Listed below are 18 point defects in crystals that contain cadmium together with their gap between filled and empty levels and maximum shift of a host atom. These values were obtained from calculations with PBEsol performed in VASP 6.6.1.

```
crystal       crystal structure                                                                    defect  gap between filled and empty levels (eV)  max. shift of a host atom (Å)
MgCdSe2                   I-42d                                       Mg-on-Cd antisite, cell of 32 atoms                                     1.580                            0.1
Mg3CdO4                   Pm-3m                                       Mg-on-Cd antisite, cell of 32 atoms                                     1.275                            0.1
MgZnCd3Te5                   Cm                                         Te interstitial, cell of 31 atoms                                     0.986                            1.4
Zn3CdSn2O8                 Imm2                 O vacancy (next to 1 Cd, 1 Sn and 2 Zn), cell of 27 atoms                                     0.738                            0.4
Mg3Cd3Te5Se                P3m1                         Cd-on-Mg antisite (site 1 of 3), cell of 36 atoms                                     0.681                            0.0
CdTe                zinc blende                                       Te-on-Cd antisite, cell of 32 atoms                                     0.555                            0.3
CdSe                   wurtzite                                          O interstitial, cell of 37 atoms                                     0.454                            0.9
Cd4TeSe2S                    Pm  Cd interstitial, −1% biaxial strain in the (001) plane, cell of 33 atoms                                     0.245                            0.2
ZnIn4CdO8                 F-43m                                         Cd interstitial, cell of 29 atoms                                     0.000                            1.7
ZnCdTe2                   I-42d                                              Cd vacancy, cell of 31 atoms                                     0.000                            0.2
Na2CdSn                P6_3/mmc                                       Cd-on-Sn antisite, cell of 32 atoms                                     0.000                            0.0
CdHgSeS                     R3m                                          F interstitial, cell of 29 atoms                                     0.000                            0.2
Cd2SnO4                    Pbam                                              Cd vacancy, cell of 27 atoms                                     0.000                            0.8
CdO                    wurtzite                                         Cu interstitial, cell of 37 atoms                                     0.000                            1.1
Cd4Hg2Se3S3                  Cm                                Cd vacancy (site 4 of 4), cell of 23 atoms                                     0.000                            0.3
CdHg2Te2Se                 P3m1                                         Hg interstitial, cell of 25 atoms                                     0.000                            0.3
Zn4CdTe4Se                  R3m                                Zn vacancy (site 1 of 4), cell of 29 atoms                                     0.000                            0.2
MgAl2Ga2CdO8               Imm2                                         Li interstitial, cell of 29 atoms                                     0.000                            1.3
```

For the rest of the table the mean maximum shift of a host atom was 0.3 Å, whereas for the 6 crystals that contain oxygen it was 0.9 Å. The values in the table gave no indication that the gap between filled and empty levels depended on the maximum shift of a host atom in a systematic way.